The band gap and ionisation energy of films with (11-20) faces that contain carbon

The band gap and ionisation energy of 17 films with (11-20) faces that contain carbon are shown below. They were computed with GPAW at the HSE06@PBE level. The geometries come from an earlier relaxation with PBEsol.

<table>
<tr><th>crystal</th><th>crystal structure</th><th>film</th><th>band gap (eV)</th><th>ionisation energy (eV)</th></tr>
<tr><td>SiC(11-20)</td><td>wurtzite</td><td>9.2 Å, H-capped</td><td>3.817</td><td>5.703</td></tr>
<tr><td>Si2PbC3(11-20)</td><td>P3m1</td><td>9.9 Å</td><td>0.885</td><td>4.526</td></tr>
<tr><td>ZrSiC2(11-20)</td><td>P6_3mc</td><td>6.7 Å</td><td>1.644</td><td>3.951</td></tr>
<tr><td>Zn5Si5C5S3O2(11-20)</td><td>–</td><td>8 Å, O at the surface</td><td>1.396</td><td>5.076</td></tr>
<tr><td>Rb3Sr3C3S2O7F3(11-20)</td><td>–</td><td>8 Å, S at the surface</td><td>4.233</td><td>6.120</td></tr>
<tr><td>GeSiC2(11-20)</td><td>R3m</td><td>6.3 Å, H-capped</td><td>3.498</td><td>5.468</td></tr>
<tr><td>Zn5Si5Te2C5S3(11-20)</td><td>–</td><td>8 Å, Te at the surface</td><td>1.459</td><td>4.999</td></tr>
<tr><td>RbSrCO3F(11-20)</td><td>–</td><td>8 Å, O at the surface</td><td>5.230</td><td>6.701</td></tr>
<tr><td>K2PtC2(11-20)</td><td>–</td><td>10 Å, K at the surface</td><td>1.511</td><td>2.958</td></tr>
<tr><td>KNaPtC2(11-20)</td><td>–</td><td>10 Å, Na at the surface</td><td>1.159</td><td>3.845</td></tr>
<tr><td>AlInTeC(11-20)</td><td>R3m</td><td>5.8 Å</td><td>1.002</td><td>5.148</td></tr>
<tr><td>Zn5Si5Se2C5S3(11-20)</td><td>–</td><td>8 Å, Se at the surface</td><td>1.697</td><td>5.275</td></tr>
<tr><td>Si3SnC4(11-20)</td><td>P3m1</td><td>8.0 Å</td><td>1.024</td><td>5.452</td></tr>
<tr><td>SnC(11-20)</td><td>wurtzite</td><td>3.5 Å, H-capped</td><td>4.600</td><td>5.995</td></tr>
<tr><td>HfSiC2(11-20)</td><td>P3m1</td><td>8.3 Å</td><td>1.769</td><td>4.420</td></tr>
<tr><td>ZnSiCS(11-20)</td><td>–</td><td>8 Å, S at the surface</td><td>1.627</td><td>5.366</td></tr>
<tr><td>Al2CS(11-20)</td><td>R3m</td><td>6.9 Å</td><td>1.981</td><td>5.419</td></tr>
</table>

Most crystals with a higher ionisation energy also show a larger band gap. Si3SnC4(11-20) and HfSiC2(11-20) are an exception. Si3SnC4(11-20) has the higher ionisation energy (5.452 eV against 4.420 eV). Yet its band gap is smaller, at 1.024 eV against 1.769 eV. Averaged over the 3 crystals that contain oxygen, the ionisation energy is 5.966 eV. Averaged over the others, it is 4.895 eV.